Films with (111) faces: work function and density of states near the Fermi level

What follows is a table of 9 films with (111) faces. The work function and density of states near the Fermi level given for each were calculated in GPAW 26.7.0 with RPBE. A word on the structures: they were relaxed with PBEsol before the calculations reported here.

| crystal | crystal structure | film | work function (eV) | DOS within 0.2 eV of the Fermi level (states/eV per atom) |
|---|---|---|---|---|
| NiSi2(111) | – | 12 Å, Si at the surface | 4.494 | 0.3 |
| Ni2CuSi3(111) | – | 12 Å, Cu at the surface | 4.006 | 0.3 |
| Al2Pt(111) | antifluorite | 13.6 Å | 4.050 | 0.5 |
| CoSi2(111) | fluorite | 12.3 Å | 4.921 | 0.5 |
| Ru(111) | fcc | 6.5 Å | 4.882 | 1.0 |
| AlCo3(111) | Cu3Au type | 4.1 Å | 4.201 | 1.1 |
| Co(111) | fcc | 10.0 Å | 3.724 | 1.1 |
| TaCo3(111) | Cu3Au type | 10.4 Å | 4.773 | 1.3 |
| Fe(111) | bcc | 4.8 Å | 3.818 | 1.4 |

The 3 crystals that contain silicon have a mean density of states near the Fermi level of 0.4 states/eV per atom, the others one of 1.1 states/eV per atom. If one sorts the table by density of states near the Fermi level, the work function shows no clear pattern along the list.